Each row of the table is one of 17 crystals that contain platinum. The columns give maximum atomic spin moment and density, calculated with PBE and the program VASP 6.6.1. The calculations describe the crystals, but not whether they can be made. Some of these crystals have never existed outside of calculations.

```
crystal,max. spin moment of an atom (μB),density (g/cm³)
Zn2NiPt3 (C2/m),0.524,15.10
Ce2CdPt2Pb (Cm),0.651,11.07
Co2PdPt (Pmmm),1.914,12.99
CoNi3Pt4 (P4mm),1.924,15.65
CoNiPt2 (Pmmm),1.951,15.69
PrPtSn (P-62m),1.994,10.82
CrPtO2 (C2/m),2.674,10.27
MnPt3O8 (C2/m),2.691,9.95
FeCo2Pt2 (I4/mmm),2.739,14.28
Fe2Co5NiPt8 (I-42m),2.898,15.47
Fe2Ni8PdPt (P2/m),2.952,10.27
NdPtSn (P-62m),3.032,10.90
Fe2NiCuPt4 (Pmma),3.194,15.15
FeNiAuPt (Pmmm),3.196,14.80
FeAgPt2 (P4/mmm),3.248,14.95
MnGaPtOs (R3m),3.431,14.78
MnFeNiPt (Pmm2),3.511,11.47
```

For CoNiPt2 the density is 15.69 g/cm³, the highest value in the table. For MnPt3O8 it is 9.95 g/cm³, the lowest value. Does the maximum atomic spin moment follow the density? For these crystals, no clear pattern emerges.

Consider only the 5 crystals that contain cobalt. Their mean density comes to 14.82 g/cm³. The remaining crystals give a mean of 12.46 g/cm³. Take Zn2NiPt3 (density 15.10 g/cm³) and FeAgPt2 (density 14.95 g/cm³). These values are close. The maximum atomic spin moments, 0.524 μB and 3.248 μB, are not.